Below are maximum shift of a host atom, outward shift of the neighbours and defect formation energy for 14 point defects in crystals that contain gallium. All values come from r2SCAN calculations run in the unnamed code.

| crystal | crystal structure | defect | max. shift of a host atom (Å) | mean outward shift of neighbours (Å) | defect formation energy (eV) |
|---|---|---|---|---|---|
| AlGaO3 | R3c | Al-on-Ga antisite, cell of 40 atoms | 0.07 | −0.1 | −3.0 |
| Al2GaInN4 | P-42m | Ga-on-In antisite, cell of 32 atoms | 0.15 | −0.1 | −1.5 |
| Ga6As3P2N | Cm | P-on-As antisite (site 1 of 3), cell of 36 atoms | 0.06 | −0.1 | −0.2 |
| AlGaSbP | Cm | Al-on-Ga antisite, −1.5% biaxial strain in the (10-10) plane, cell of 36 atoms | 0.03 | 0.0 | −0.1 |
| LaGa3Cu | I4mm | Ga-on-Cu antisite, cell of 25 atoms | 0.13 | 0.1 | 0.0 |
| ZnAlGaSe4 | I-4 | Ga-on-Al antisite, cell of 35 atoms | 0.03 | 0.0 | 0.8 |
| AlGa2In5Sb8 | Amm2 | In-on-Sb antisite (next to 2 Ga and 2 In), cell of 32 atoms | 0.12 | 0.0 | 1.4 |
| Al2Ga3InSb6 | Cm | In-on-Sb antisite (site 3 of 4), cell of 36 atoms | 0.07 | 0.0 | 1.8 |
| AlGaIn2N4 | P2_1 | N vacancy (next to 1 Ga and 3 In), cell of 31 atoms | 0.20 | −0.1 | 2.1 |
| Ga2In2Sb3As | Cm | Ga vacancy (next to 4 Sb), cell of 31 atoms | 0.45 | −0.3 | 2.5 |
| Ga3InSb2As2 | Pmm2 | Ga vacancy (site 1 of 2), cell of 31 atoms | 0.52 | −0.3 | 2.7 |
| Ga6AsP5 | P3m1 | As-on-Ga antisite (site 2 of 6), cell of 36 atoms | 0.14 | 0.1 | 2.7 |
| Ga2SbAs | R3m | Sb vacancy, cell of 51 atoms | 0.63 | −0.3 | 2.8 |
| GaInAs2 | P3m1 | As vacancy (site 3 of 6), cell of 47 atoms | 0.88 | −0.2 | 3.1 |

The highest defect formation energy belongs to the As vacancy in GaInAs2 with 3.1 eV, the lowest defect formation energy to the Al-on-Ga antisite in AlGaO3 with −3.0 eV. Maximum shift of a host atom and defect formation energy mostly change together, with larger maximum shifts of a host atom going along with higher defect formation energies. The Ga-on-In antisite in Al2GaInN4 and the In-on-Sb antisite in Al2Ga3InSb6 go against this. The Ga-on-In antisite in Al2GaInN4 has the larger maximum shift of a host atom (0.15 Å against 0.07 Å), yet its defect formation energy, −1.5 eV, is lower than that of the In-on-Sb antisite in Al2Ga3InSb6, 1.8 eV. The Al-on-Ga antisite in AlGaO3 and the Al-on-Ga antisite in AlGaSbP also run against the trend. The maximum shift of a host atom of the Al-on-Ga antisite in AlGaO3 is larger (0.07 Å against 0.03 Å), but the defect formation energy of the Al-on-Ga antisite in AlGaO3, −3.0 eV, is lower than the −0.1 eV found for the Al-on-Ga antisite in AlGaSbP.